Tantalum-doped crystals and their distance to the site's neighbours, substitution energy and change in volume per atom

We ran MACE-MPA-0 calculations in MACE on 7 tantalum-doped crystals, and what you see in the table are the resulting distance to the site's neighbours, substitution energy and change in volume per atom.

| crystal | crystal structure | defect | mean distance to neighbours (Å) | substitution energy (eV) | change in volume (%) |
|---|---|---|---|---|---|
| InN | wurtzite | Ta-doped, cell of 36 atoms | 1.9856 | -1.6 | 0.285 |
| ZrSiC2 | P3m1 | Ta-doped, cell of 32 atoms | 2.0332 | -1.1 | -1.024 |
| Hf2Nb3WN6 | P3m1 | Ta-doped, cell of 48 atoms | 2.1696 | -2.4 | 0.657 |
| V3B2 | P4/mbm | Ta-doped, cell of 30 atoms | 2.3450 | 0.3 | 1.428 |
| TiAlCu2 | Heusler | Ta-doped, cell of 32 atoms | 2.6413 | 1.0 | 0.131 |
| HfPtSi | Pnma | Ta-doped, cell of 24 atoms | 3.0226 | 1.1 | -1.003 |
| Pa | fcc | Ta-doped, cell of 27 atoms | 3.2354 | 0.7 | -1.115 |

So substitution energy and distance to the site's neighbours tend to rise together, and a higher substitution energy generally means a larger distance to the site's neighbours. Not every crystal fits, though. Ta-doped InN has a substitution energy of -1.6 eV against -2.4 eV for Ta-doped Hf2Nb3WN6, but its distance to the site's neighbours, at 1.9856 Å, is smaller than the 2.1696 Å of Ta-doped Hf2Nb3WN6. For distance to the site's neighbours, the two ends are Ta-doped Pa at 3.2354 Å and Ta-doped InN at 1.9856 Å.